The mean nearest-neighbour distance and density of crystals that contain tin

This table gives calculated values of the mean nearest-neighbour distance and density for 13 crystals that contain tin. The calculations were carried out with BLYP in SIESTA 5.4.2. The column for mean atomic mass comes from the chemical formula alone and not from the calculations.

| crystal | structure | mean nearest-neighbour distance (Å) | density (g/cm³) | mean atomic mass (u) |
|---|---|---|---|---|
| Si2GeSnO8 | P1 | 1.72 | 3.2 | 31.3 |
| Ca2TiSnO6 | P4/mmm | 2.15 | 4.3 | 34.3 |
| WSnO5 | I4mm | 1.89 | 4.6 | 54.6 |
| Ca2HgSn | I4/mmm | 3.38 | 5.6 | 99.9 |
| BaCaSn2O6 | P4/mmm | 2.26 | 5.7 | 51.1 |
| SrCaHgSn | I-4m2 | 3.48 | 5.7 | 111.7 |
| Sr2HgSn | I4/mmm | 3.57 | 5.9 | 123.6 |
| Ba2ZrSnO6 | P4/mmm | 2.31 | 6.2 | 58.1 |
| SnO2 | P4_2/nmc | 2.10 | 6.6 | 50.2 |
| NbSnPb2O6 | P4/mmm | 2.24 | 8.0 | 72.2 |
| TiSnPb2O6 | P4/mmm | 2.19 | 8.0 | 67.7 |
| HfSn2Pb3O9 | Cmmm | 2.23 | 8.7 | 78.8 |
| Ni3Sn | Pmmn | 2.59 | 8.9 | 73.7 |

In this set, Sr2HgSn stands at the top in mean nearest-neighbour distance, with 3.57 Å, and Si2GeSnO8 at the bottom, with 1.72 Å. In general, the mean atomic mass is higher where the mean nearest-neighbour distance is larger, with some exceptions. The comparison of BaCaSn2O6 with TiSnPb2O6 runs against this pattern. Although BaCaSn2O6 has a larger mean nearest-neighbour distance (2.26 Å versus 2.19 Å), its mean atomic mass of 51.1 u is lower than that of TiSnPb2O6 (67.7 u). Another case that runs against the tendency involves Ba2ZrSnO6 and HfSn2Pb3O9. The mean nearest-neighbour distance is larger for Ba2ZrSnO6, at 2.31 Å, than for HfSn2Pb3O9, at 2.23 Å, whereas the mean atomic mass is lower for Ba2ZrSnO6 (58.1 u) than for HfSn2Pb3O9 (78.8 u).